Computed values for point defects in crystals that contain tungsten: defect formation energy and density of states near the Fermi level

The table lists the defect formation energy and density of states near the Fermi level of 9 point defects in crystals that contain tungsten. All values were calculated with LDA in VASP 6.6.1.

| crystal | crystal structure | defect | defect formation energy (eV) | DOS within 0.4 eV of the Fermi level (states/eV per atom) |
|---|---|---|---|---|
| HfAl2W3C2 | P3m1 | Hf-on-W antisite (site 3 of 3), cell of 32 atoms | -1.64 | 0.431 |
| WMoN2 | Pmm2 | Mo vacancy, cell of 31 atoms | -0.92 | 0.435 |
| HfTiW2Si4 | Pmm2 | Ti-on-W antisite (site 1 of 2), cell of 32 atoms | -0.87 | 0.529 |
| WMoB4 | R3m | B vacancy (site 3 of 4), cell of 23 atoms | 0.39 | 0.281 |
| TaWS4 | – | W-on-Ta antisite, sheet, cell of 36 atoms | 0.47 | 0.364 |
| WB | I4_1/amd | W vacancy, cell of 31 atoms | 0.80 | 0.314 |
| WSi2 | I4/mmm | Si vacancy, cell of 26 atoms | 2.86 | 0.331 |
| Ti3WN4 | P-3m1 | Ti vacancy (site 2 of 2), cell of 31 atoms | 3.94 | 0.417 |
| ReWO6 | P4/mmm | O vacancy (next to 1 Re and 1 W), cell of 31 atoms | 4.44 | 0.255 |

The defect formation energy ranges from -1.64 eV for the Hf-on-W antisite in HfAl2W3C2 to 4.44 eV for the O vacancy in ReWO6. In most cases, a higher density of states near the Fermi level goes with a lower defect formation energy. Exceptions may occur.

One exception is the Ti vacancy in Ti3WN4 compared with the B vacancy in WMoB4: the Ti vacancy in Ti3WN4 has the higher density of states near the Fermi level of the two (0.417 states/eV per atom against 0.281 states/eV per atom), yet its defect formation energy is higher (3.94 eV against 0.39 eV). The tendency is likewise broken by the Ti-on-W antisite in HfTiW2Si4 and the Hf-on-W antisite in HfAl2W3C2. For the Ti-on-W antisite in HfTiW2Si4, a density of states near the Fermi level of 0.529 states/eV per atom is obtained. For the Hf-on-W antisite in HfAl2W3C2, 0.431 states/eV per atom is obtained. So the Ti-on-W antisite in HfTiW2Si4 has the higher density of states near the Fermi level. Its defect formation energy of -0.87 eV is still higher than that of the Hf-on-W antisite in HfAl2W3C2 (-1.64 eV). Only neutral defects are treated here. Their energies assume that atoms are exchanged with the pure elements.